The lattice parameter a and elastic constant C44 shown below were not measured but calculated, with MACE-MPA-0 in MACE, for 7 crystals of space group Pm-3m that contain carbon.

| crystal | a (Å) | C44 (GPa) |
|---|---|---|
| Zr3TaC4 | 4.653 | 198.9 |
| Hf3TaC4 | 4.599 | 210.6 |
| Ti3TaC4 | 4.369 | 195.4 |
| TaV3C4 | 4.254 | 143.9 |
| Mn3GaC | 3.865 | 88.9 |
| Co3HgC | 3.844 | 73.4 |
| MgCo3C | 3.771 | 67.5 |

There is a clear trend between the elastic constant C44 and the lattice parameter a. On the whole, the crystals with a higher elastic constant C44 also show a larger lattice parameter a. The comparison of Hf3TaC4 with Zr3TaC4 goes against the trend. Although Hf3TaC4 has the higher elastic constant C44 of the two, 210.6 GPa rather than 198.9 GPa, its lattice parameter a is smaller: 4.599 Å against 4.653 Å. Reading down the column, we find that the lattice parameter a is largest for Zr3TaC4, at 4.653 Å, and smallest for MgCo3C, at 3.771 Å.